Point defects in crystals that contain vanadium, change in volume per atom, density of states near the Fermi level and distance to the site's neighbours

This table lists the change in volume per atom, density of states near the Fermi level and distance to the site's neighbours of 11 point defects in crystals that contain vanadium, which I calculated with PBEsol in the unnamed plane-wave code.

```
crystal	crystal structure	defect	change in volume (%)	DOS within 0.4 eV of the Fermi level (states/eV per atom)	mean distance to neighbours (Å)
V2AuPdS4	P-3m1	Mn-doped, cell of 32 atoms	-0.782	0.406	2.2704
NbVIr2O8	Pmmm	F-doped, cell of 24 atoms	0.827	0.427	2.1318
TiV3O8	Cmmm	Cl-doped, cell of 24 atoms	4.611	0.430	2.3363
VO2	P4_2/mnm	La-doped, cell of 24 atoms	10.921	0.452	2.3081
VC	rock salt	25% Ti	3.069	0.480	2.0793
Hf2TiVSi4	Pm	W-doped, cell of 32 atoms	0.158	0.489	2.6511
VPt3	I4/mmm	6.67% Au	0.750	0.899	2.7672
V3Ir	Pm-3n	25% Pt	0.388	0.904	2.6635
VIr	P4/mmm	Ru-doped, cell of 32 atoms	-0.107	1.078	2.6705
V3Ni	Pm-3n	Mo-doped, cell of 32 atoms	0.701	1.331	2.7041
ZrV2	I4_1/amd	25% Ta, +2.4% biaxial strain in the (001) plane	-1.452	1.635	3.0154
```

I see a tendency for crystals with a higher density of states near the Fermi level to have a larger distance to the site's neighbours too, with some exceptions. VC with 25% Ti has a higher density of states near the Fermi level than Mn-doped V2AuPdS4 (0.480 states/eV per atom against 0.406 states/eV per atom), yet its distance to the site's neighbours is smaller (2.0793 Å against 2.2704 Å). I see the same kind of exception for Ru-doped VIr and VPt3 with 6.67% Au. With 1.078 states/eV per atom, Ru-doped VIr has a higher density of states near the Fermi level than VPt3 with 6.67% Au with 0.899 states/eV per atom, but its distance to the site's neighbours of 2.6705 Å is smaller than the 2.7672 Å of VPt3 with 6.67% Au. With density of states near the Fermi level values of 0.480 states/eV per atom and 0.489 states/eV per atom, VC with 25% Ti and W-doped Hf2TiVSi4 are almost alike in this respect. Their distance to the site's neighbours values, 2.0793 Å and 2.6511 Å, are not.